### Films that contain phosphorus: net spin moment per atom and work function

The table below lists the net spin moment per atom and work function of 9 films that contain phosphorus, all calculated with PBE in SIESTA 5.4.2. The atomic positions and cell shapes were optimized in advance with another method, PBEsol.

| crystal | crystal structure | film | net moment per atom (μB) | work function (eV) |
|---|---|---|---|---|
| BaMn2P2(101) | – | 11 Å, P at the surface | 0.77 | 3.66 |
| CaMn2P2(11-20) | P-3m1 | 3.7 Å | 1.31 | 3.37 |
| ScMnNi2P2(010) | Pmc2_1 | 6.9 Å | 0.47 | 2.72 |
| VNiP(110) | half-Heusler | 9.5 Å | 0.51 | 4.12 |
| LaCo2P2(101) | I4/mmm | 3.5 Å | 0.18 | 4.16 |
| Ba3Mn6As2P4(101) | – | 11 Å, As at the surface | 0.78 | 3.80 |
| FeCo2WP2(100) | Pmn2_1 | 7.2 Å | 0.31 | 4.46 |
| Ba3Mn6Sb2P4(101) | – | 11 Å, Sb at the surface | 0.74 | 4.07 |
| MnFeP2(010) | Pmn2_1 | 15.5 Å | 0.43 | 4.67 |

The net spin moment per atom and the work function tend to move in opposite directions: most crystals with a larger net spin moment per atom have a smaller work function. The comparison of Ba3Mn6As2P4(101) with ScMnNi2P2(010) runs against this pattern. Although Ba3Mn6As2P4(101) has a larger net spin moment per atom (0.78 μB versus 0.47 μB), its work function of 3.80 eV is larger than that of ScMnNi2P2(010) (2.72 eV). If the table is divided into the 6 crystals that contain manganese and the others, the mean work function of the two groups is 3.71 eV and 4.25 eV respectively. The work function ranges from 2.72 eV for ScMnNi2P2(010) to 4.67 eV for MnFeP2(010).